**Calculated substitution energy, distance to the site's neighbours and change in volume per atom: sodium-doped crystals**

The table below lists the substitution energy, distance to the site's neighbours and change in volume per atom of 7 sodium-doped crystals, calculated with r2SCAN in the unnamed plane-wave code.

```
crystal  crystal structure                      defect  substitution energy (eV)  mean distance to neighbours (Å)  change in volume (%)
Au                     fcc  Na-doped, cell of 27 atoms                     -0.88                             2.90                  0.04
SnS2                 Fd-3m  Na-doped, cell of 24 atoms                      1.56                             3.02                  4.45
Ge                 diamond  Na-doped, cell of 32 atoms                      2.91                             2.69                  2.41
InN               wurtzite  Na-doped, cell of 48 atoms                      3.54                             2.34                  0.61
CaAl2O4             P2_1/m  Na-doped, cell of 28 atoms                      5.13                             2.48                  0.07
HfC              rock salt  Na-doped, cell of 32 atoms                      7.24                             2.43                  0.69
TiO2              I4_1/amd  Na-doped, cell of 54 atoms                      9.81                             2.28                  3.09
```

With 3.02 Å, the distance to the site's neighbours of Na-doped SnS2 is the largest in this table. The distance to the site's neighbours of Na-doped TiO2, 2.28 Å, is the smallest. On the whole, the distance to the site's neighbours falls as the substitution energy rises: where the substitution energy is higher, the distance to the site's neighbours is mostly smaller. Not every pair fits. Take Na-doped SnS2 (substitution energy 1.56 eV, distance to the site's neighbours 3.02 Å) and Na-doped Au (substitution energy -0.88 eV, distance to the site's neighbours 2.90 Å): Na-doped SnS2 has the higher substitution energy, yet its distance to the site's neighbours is larger. In these calculations the defects are neutral, and the energies assume that atoms are exchanged with the pure elements.